For 11 boron interstitials the defect formation energy and maximum shift of a host atom were computed with SevenNet-0, using SevenNet, and the results are listed below.

<table>
<tr><th>crystal</th><th>crystal structure</th><th>defect</th><th>defect formation energy (eV)</th><th>max. shift of a host atom (Å)</th></tr>
<tr><td>Ni3Si</td><td>Cu3Au type</td><td>B interstitial, cell of 33 atoms</td><td>0.485</td><td>0.107</td></tr>
<tr><td>TaN</td><td>WC type</td><td>B interstitial, −2.4% biaxial strain in the (0001) plane, cell of 37 atoms</td><td>2.522</td><td>0.115</td></tr>
<tr><td>YB2C2</td><td>P4/mbm</td><td>B interstitial, cell of 41 atoms</td><td>2.071</td><td>0.186</td></tr>
<tr><td>RhO2</td><td>P4_2/mnm</td><td>B interstitial, cell of 25 atoms</td><td>-3.679</td><td>0.325</td></tr>
<tr><td>IrRu3O8</td><td>C2/m</td><td>B interstitial, cell of 25 atoms</td><td>-1.954</td><td>0.338</td></tr>
<tr><td>CaIrO3</td><td>Cmcm</td><td>B interstitial, cell of 31 atoms</td><td>-1.673</td><td>0.393</td></tr>
<tr><td>Co2Ni2Si7Ge</td><td>Fmm2</td><td>B interstitial, cell of 25 atoms</td><td>1.600</td><td>0.626</td></tr>
<tr><td>B2SbAs</td><td>R3m</td><td>B interstitial, cell of 29 atoms</td><td>1.471</td><td>0.628</td></tr>
<tr><td>Ba2NaTa3O9</td><td>P-3m1</td><td>B interstitial, cell of 31 atoms</td><td>2.835</td><td>1.357</td></tr>
<tr><td>HfN</td><td>rock salt</td><td>B interstitial, cell of 33 atoms</td><td>2.917</td><td>1.482</td></tr>
<tr><td>HfWN2</td><td>P-6m2</td><td>B interstitial, cell of 33 atoms</td><td>-2.195</td><td>1.865</td></tr>
</table>

At the top end of the maximum shift of a host atom column sits the B interstitial in HfWN2 with 1.865 Å. At the bottom end sits the B interstitial in Ni3Si with 0.107 Å. Comparing the defect formation energy with the maximum shift of a host atom across the table, no obvious trend shows up. Splitting the table helps here: the 3 crystals that contain nitrogen average 1.154 Å in maximum shift of a host atom, the others 0.495 Å. All defects here are neutral. Their energies refer to atoms exchanged with the pure elements.